### Table of films with (110) faces with electron affinity, ionisation energy and minimum direct gap

We calculated the electron affinity, ionisation energy and minimum direct gap of 8 films with (110) faces. The method was rSCAN. The calculations ran in GPAW 26.7.0. The structures used here come from an earlier relaxation with r2SCAN.

```
crystal        crystal structure                    film  electron affinity (eV)  ionisation energy (eV)  minimum direct gap (eV)
GaP(110)             zinc blende                   5.8 Å                    5.04                     5.7                     1.05
HgSe(110)            zinc blende                  10.9 Å                    4.98                     5.6                     0.59
Al3As2N(110)                   –  12 Å, N at the surface                    4.56                     4.8                     0.22
AlAs(110)            zinc blende                  10.1 Å                    4.50                     5.7                     1.59
Al3As2P(110)                   –  12 Å, P at the surface                    4.33                     5.7                     1.91
AgGaS2(110)                I-42d                  12.0 Å                    4.26                     6.3                     2.05
SnC(110)             zinc blende         8.9 Å, H-capped                    2.63                     4.7                     2.07
NaLiSiH6(110)              F-43m                   5.0 Å                    2.56                     5.2                     2.74
```

NaLiSiH6(110) has the largest minimum direct gap, with 2.74 eV. Al3As2N(110) has the smallest, with 0.22 eV. Crystals with a larger electron affinity mostly have a smaller minimum direct gap. An exception is GaP(110). Its electron affinity of 5.04 eV is larger than the 4.56 eV of Al3As2N(110). Its minimum direct gap of 1.05 eV is larger than the 0.22 eV of Al3As2N(110). Al3As2N(110) and AlAs(110) have nearly the same electron affinity: 4.56 eV and 4.50 eV. Their minimum direct gaps differ clearly: 0.22 eV and 1.59 eV.